Maximum lasting d-shell moment, Sommerfeld coefficient and quasiparticle mass enhancement of crystals of space group Cmmm

The table below lists the maximum lasting d-shell moment, Sommerfeld coefficient and quasiparticle mass enhancement of 11 crystals of space group Cmmm, calculated with PBEsol+DMFT in w2dynamics. Structure relaxation had been done in advance, with PBEsol. The DMFT results are for the paramagnetic state at 600 K. The mean atomic mass needed no calculation beyond the formula.

```
crystal      max. lasting moment of a d shell (μB)  Sommerfeld coefficient γ (mJ/(K²·mol of atoms))  mass enhancement  mean atomic mass (u)
Zn2CdCo6Si3                                   0.16                                              1.9              1.42                 56.75
MnCr5                                         0.35                                              2.6              1.31                 52.49
Li2CdCo6Si3                                   0.16                                              1.3              1.46                 47.01
AgPd3                                         0.09                                              3.3              1.19                106.78
Cr5Fe                                         1.11                                              7.6              1.93                 52.64
Cr5Co                                         0.85                                              9.1              2.02                 53.15
Cr5Ni                                         0.57                                              3.4              1.42                 53.11
V2ZnAl5                                       0.39                                              1.6              1.38                 37.77
CrNi5                                         1.64                                              7.4              2.19                 57.58
MnIr5                                         1.69                                              4.7              1.98                169.34
BaCu3O4                                       0.44                                              2.8              3.01                 49.00
```

The quasiparticle mass enhancement was largest for BaCu3O4 (3.01) and smallest for AgPd3 (1.19). In most cases, the crystals with the larger quasiparticle mass enhancement also showed the larger maximum lasting d-shell moment.

Comparing BaCu3O4 with Cr5Fe gave an exception. BaCu3O4 had a larger quasiparticle mass enhancement, 3.01 against 1.93, and still a maximum lasting d-shell moment that was smaller, 0.44 μB against 1.11 μB. The trend also failed for Li2CdCo6Si3 and V2ZnAl5. Although Li2CdCo6Si3 had a larger quasiparticle mass enhancement than V2ZnAl5 (1.46 vs. 1.38), the maximum lasting d-shell moment of Li2CdCo6Si3 (0.16 μB) was smaller than that of V2ZnAl5 (0.39 μB).